**Maximum atomic spin moment and gap between filled and empty levels of point defects in crystals that contain lithium**

For 10 point defects in crystals that contain lithium, maximum atomic spin moment and gap between filled and empty levels were calculated with WC using GPAW 26.7.0. The results are listed below. Crystal structures were relaxed beforehand with PBEsol.

| crystal | crystal structure | defect | max. spin moment of an atom (μB) | gap between filled and empty levels (eV) |
|---|---|---|---|---|
| Li5AgCl6 | P-3m1 | Se-doped, cell of 48 atoms | 0.29 | 0.0 |
| LiBiCl6 | R-3 | Ni-doped, cell of 32 atoms | 0.83 | 0.0 |
| Li3PSe2S2 | C2 | Li vacancy (site 1 of 2), cell of 31 atoms | 0.16 | 0.3 |
| Li2H2SeO5 | P2_1 | 10% N | 0.30 | 0.8 |
| Li2BeSiO4 | C222_1 | 12.5% F | 0.27 | 0.6 |
| KLiTa2O6 | C2 | Ta vacancy (site 2 of 2), cell of 29 atoms | 0.35 | 0.6 |
| LiH2N | I-4 | N vacancy, cell of 31 atoms | 0.04 | 0.5 |
| Li4CdP2 | R-3m | P-on-Cd antisite, cell of 28 atoms | 0.11 | 0.0 |
| Li2ZrTeO6 | R3 | Zr vacancy, cell of 39 atoms | 0.38 | 0.0 |
| LiTaO3 | Cmcm | Mo-doped, cell of 30 atoms | 0.77 | 1.0 |

The 5 crystals that contain oxygen have a mean gap between filled and empty levels of 0.6 eV. The others average 0.2 eV. Knowing maximum atomic spin moment gives no clear indication of gap between filled and empty levels for these crystals.